Calculated Poisson's ratio and elastic constant C33 for crystals of space group I-4

Calculated quantities: Poisson's ratio and elastic constant C33. Set: 9 crystals of space group I-4. Method: PET-OMAD-S. Program: UPET 0.3.1.

```
crystal     Poisson's ratio  C33 (GPa)
LiGaSnS4               0.26       46.6
AlGaCdS4               0.26       55.2
Cu2GeSnP4              0.39      107.1
SnSiO4                 0.18       35.7
ZnIn2Se4               0.27       48.1
ZnHgSnSe4              0.26       47.9
ZnGa2Se4               0.23       70.0
Cd2SiSnP4              0.30       97.0
CuAgHgSnS4             0.39       74.7
```

Crystals with a higher Poisson's ratio mostly have a higher elastic constant C33 as well. The tendency does not hold for LiGaSnS4 compared with ZnGa2Se4. Although the Poisson's ratio of LiGaSnS4 is higher (0.26 against 0.23), its elastic constant C33, 46.6 GPa, is lower than the 70.0 GPa of ZnGa2Se4.

Calculations of this kind do not show whether all of these crystals can be made. Some of them exist only on paper.